# Computed shear modulus, lattice parameter a, bulk modulus and formation energy for a set of crystals of space group Pmm2 that contain selenium

This table summarises the shear modulus, lattice parameter a, bulk modulus and formation energy of 10 crystals of space group Pmm2 that contain selenium. Each value comes from a PET-OMat-S+D3(BJ) calculation run in UPET 0.3.1.

| crystal | shear modulus (GPa) | a (Å) | bulk modulus (GPa) | formation energy (eV/atom) |
|---|---|---|---|---|
| Mg8Te7Se | 10.3 | 4.4944 | 38 | -0.8526 |
| Cd8Te7Se | 11.9 | 4.5795 | 41 | -0.3733 |
| Cd4Te2SeS | 13.2 | 4.4309 | 46 | -0.4633 |
| Zn2CdHgTe2Se2 | 17.2 | 4.2834 | 48 | -0.3760 |
| Zn8Te7Se | 20.5 | 4.2711 | 50 | -0.4141 |
| W3MoTe4Se4 | 32.7 | 3.3960 | 52 | -0.3398 |
| ZnCd3Se4 | 16.6 | 4.2281 | 52 | -0.5694 |
| W2TeSe3 | 34.1 | 3.3338 | 53 | -0.4223 |
| ZnCd3Se2S2 | 17.9 | 4.1181 | 57 | -0.6380 |
| ZnCd3SeS3 | 18.8 | 4.1047 | 59 | -0.6819 |

Of the crystals listed, Cd8Te7Se has the largest lattice parameter a (4.5795 Å) and W2TeSe3 the smallest (3.3338 Å). The lattice parameter a and the shear modulus broadly move in opposite directions: crystals with a larger lattice parameter a mostly show a lower shear modulus.

For Zn8Te7Se and ZnCd3Se2S2 the pattern is reversed: Zn8Te7Se has the larger lattice parameter a (4.2711 Å vs 4.1181 Å) but the higher shear modulus (20.5 GPa vs 17.9 GPa). The 6 crystals that contain cadmium have a mean lattice parameter a of 4.2908 Å, compared with 3.8738 Å for the rest. Calculations of this kind do not show whether all of these crystals can be made, and some of them exist only on paper.